The minimum optical phonon frequency and maximum atomic spin moment shown below were computed for 6 crystals of space group P-3m1 using PBEsol in the unnamed plane-wave code. The mean atomic mass simply reflects the formula of each crystal and is not a calculated result.

```
crystal   min. optical phonon at Γ (cm⁻¹)  mean atomic mass (u)  max. spin moment of an atom (μB)
Li2MnN2                            317.43                    19                              2.49
Sr2VGeO6                           -67.95                    39                              0.76
MnCu2N2                             47.69                    42                              2.29
KPrH2                               55.49                    46                              2.08
Fe2Si                              224.82                    47                              2.55
MnCrSe2                            125.52                    66                              3.64
```

The minimum optical phonon frequency ranges from -67.95 cm⁻¹ for Sr2VGeO6 to 317.43 cm⁻¹ for Li2MnN2. On the whole, the maximum atomic spin moment is larger where the minimum optical phonon frequency is higher, although the trend is not strict. Not every pair follows this pattern. Although Li2MnN2 has a higher minimum optical phonon frequency than MnCrSe2, 317.43 cm⁻¹ versus 125.52 cm⁻¹, its maximum atomic spin moment of 2.49 μB is smaller than that of MnCrSe2, which is 3.64 μB. The table reports imaginary phonon frequencies as negative numbers. Wherever such a value appears, the structure is not stable in the form that was computed.